# Electron affinity, minimum direct gap and ionisation energy, computed for films with (110) faces that contain sulfur

The table below lists electron affinity, minimum direct gap and ionisation energy for 17 films with (110) faces that contain sulfur, all calculated with HSE06@PBE in GPAW. All structures were first relaxed with PBEsol.

| crystal | crystal structure | film | electron affinity (eV) | minimum direct gap (eV) | ionisation energy (eV) |
|---|---|---|---|---|---|
| Pb3TeSeS(110) | I4mm | 9.3 Å | 3.482 | 1.1 | 4.6 |
| Ba3Pb2S5(110) | – | 11 Å, Pb at the surface | 4.427 | 1.3 | 5.7 |
| InAgS2(110) | I-42d | 6.2 Å | 4.052 | 2.5 | 6.6 |
| Sn2SeS3(110) | Imm2 | 15.7 Å | 5.070 | 1.3 | 6.4 |
| NaLaS2(110) | I4_1/amd | 8.1 Å | 1.711 | 3.6 | 5.3 |
| Cd3Te2S(110) | – | 14 Å, S at the surface | 4.216 | 1.5 | 5.8 |
| CdS(110) | zinc blende | 18.5 Å | 4.363 | 2.3 | 6.6 |
| SrCaS2(110) | – | 8 Å, Ca at the surface | 1.975 | 3.4 | 5.4 |
| Hg5Te3S2(110) | – | 12 Å, S at the surface | 5.079 | 0.5 | 5.6 |
| RbInS2(110) | I-42d | 5.2 Å | 1.923 | 3.7 | 5.6 |
| SrSnS2(110) | – | 8 Å, Sn at the surface | 3.891 | 1.8 | 5.7 |
| ZrSnS4(110) | – | 8 Å, S at the surface | 4.906 | 1.9 | 6.8 |
| PbS(110) | rock salt | 4.2 Å | 2.889 | 2.6 | 5.3 |
| SrS(110) | – | 8 Å, Sr at the surface | 1.684 | 3.2 | 4.9 |
| Mg3Te2S(110) | – | 12 Å, S at the surface | 3.466 | 1.4 | 4.7 |
| Zn3Se2S(110) | – | 12 Å, S at the surface | 3.696 | 2.7 | 6.4 |
| Hg5Te2S3(110) | – | 10 Å, Te at the surface | 4.155 | 0.9 | 5.0 |

RbInS2(110) shows the largest minimum direct gap in the table (3.7 eV), while Hg5Te3S2(110) shows the smallest (0.5 eV). Crystals with a larger minimum direct gap tend to have a smaller electron affinity.

CdS(110) runs against this tendency: its minimum direct gap of 2.3 eV is larger than that of Pb3TeSeS(110) (1.1 eV), yet its electron affinity, 4.363 eV, is larger than the 3.482 eV of Pb3TeSeS(110). Among the 5 crystals that contain tellurium, the minimum direct gap averages 1.1 eV. The remaining crystals average 2.5 eV.